The heat capacity at 300 K, Young's modulus and density of 6 crystals of space group P4/mmm were calculated with LDA, using Quantum ESPRESSO, and are collected in the table. The mean atomic mass is fixed by the formula and is not an output of the calculations.

```
crystal,isobaric heat capacity at 300 K (J/(K·mol of atoms)),mean atomic mass (u),Young's modulus (GPa),density (g/cm³)
MgCdO2,21.89,42.18,193.9,6.251
SrCaO2,22.26,39.92,180.0,4.486
Ca2SeS,23.73,47.80,101.3,3.462
SrCaS2,23.68,47.95,99.5,3.353
Ba2TeSe,25.00,120.31,54.2,5.317
NaAgCl2,25.07,50.44,40.7,4.267
```

NaAgCl2 has the highest heat capacity at 300 K in the table (25.07 J/(K·mol of atoms)) and MgCdO2 the lowest (21.89 J/(K·mol of atoms)). The Young's modulus tends to fall as the heat capacity at 300 K rises. Ca2SeS and SrCaS2 go against this: Ca2SeS has the higher heat capacity at 300 K (23.73 J/(K·mol of atoms) against 23.68 J/(K·mol of atoms)), yet its Young's modulus is higher (101.3 GPa against 99.5 GPa).